Computed work function and mean nearest-neighbour distance across films with (0001) faces

For 14 films with (0001) faces we calculated the work function and mean nearest-neighbour distance with PBE in CP2K, and the results are in the table below.

| crystal | crystal structure | film | work function (eV) | mean nearest-neighbour distance (Å) |
|---|---|---|---|---|
| Rh2O3(0001) | R-3c | 4.7 Å | 5.396 | 1.963 |
| Rh(0001) | hcp | 17.5 Å | 5.309 | 2.694 |
| Ru(0001) | hcp | 4.3 Å | 5.115 | 2.545 |
| Cu6IrSn(0001) | – | 8 Å, Ir at the surface | 4.980 | 2.605 |
| AlCo2Si2(0001) | P-3m1 | 9.3 Å | 4.901 | 2.320 |
| NbCo3(0001) | P6_3/mmc | 8.3 Å | 4.896 | 2.485 |
| WSi2(0001) | P6_422 | 4.4 Å | 4.548 | 2.543 |
| TaSiGe(0001) | P3_212 | 4.4 Å | 4.429 | 2.547 |
| TaSiAs(0001) | – | 9 Å, As at the surface | 4.420 | 2.602 |
| TaGe2(0001) | P6_222 | 6.7 Å | 4.389 | 2.658 |
| SnBi(0001) | – | 8 Å, Sn at the surface | 4.334 | 3.011 |
| Ti3In(0001) | P6_3/mmc | 4.7 Å | 4.266 | 2.733 |
| Hf3Sb(0001) | P6_3/mmc | 5.2 Å | 4.021 | 3.004 |
| Lu(0001) | hcp | 16.1 Å | 3.215 | 3.412 |

Rh2O3(0001) comes out with the largest work function, at 5.396 eV, while Lu(0001) has the smallest work function, at 3.215 eV. On the whole, the work function and the mean nearest-neighbour distance move in opposite directions: a larger work function tends to come with a smaller mean nearest-neighbour distance. Rh(0001) and WSi2(0001) go the other way. Although the work function of Rh(0001) (5.309 eV) is larger than that of WSi2(0001) (4.548 eV), the mean nearest-neighbour distance of Rh(0001) (2.694 Å) is larger than that of WSi2(0001) (2.543 Å). Rh2O3(0001) and Rh(0001) are a good example that a similar work function does not mean a similar mean nearest-neighbour distance: 5.396 eV and 5.309 eV, but 1.963 Å and 2.694 Å.